For 9 crystals of space group P3m1 we have calculated the density of states near the Fermi level and maximum atomic spin moment with WC, and the runs were done in SIESTA. The results are tabulated below. Before these calculations, all structures were relaxed with PBEsol. Unlike the other columns, the mean atomic mass is not a computed quantity but follows from the formula.

```
crystal	DOS within 0.2 eV of the Fermi level (states/eV per atom)	max. spin moment of an atom (μB)	mean atomic mass (u)
VMnBiAs	0.6	2.9	97.45
VMnPbAs	0.8	2.8	97.00
CoRu	1.0	1.4	80.00
Co3Cu4Pt	0.6	1.6	78.26
VMnSbAs	0.7	2.8	75.64
MnFeCo4Ni2	1.1	2.4	57.99
VMnAsP	0.7	1.9	52.94
GaCuO2	0.4	0.0	41.32
MgZn2CuO4	0.4	0.3	35.33
```

The largest maximum atomic spin moment in the table belongs to VMnBiAs (2.9 μB), and the smallest to GaCuO2 (0.0 μB). Taken across the table, the crystals with the higher mean atomic mass mostly show the larger maximum atomic spin moment too. CoRu goes against this: its mean atomic mass is higher than that of MnFeCo4Ni2 (80.00 u against 57.99 u), yet its maximum atomic spin moment is smaller (1.4 μB against 2.4 μB). Taking only the 5 crystals that contain manganese gives a mean maximum atomic spin moment of 2.6 μB. The rest of the table gives 0.8 μB.

Calculations of this kind do not show whether all of these crystals can be made, and some exist only on paper.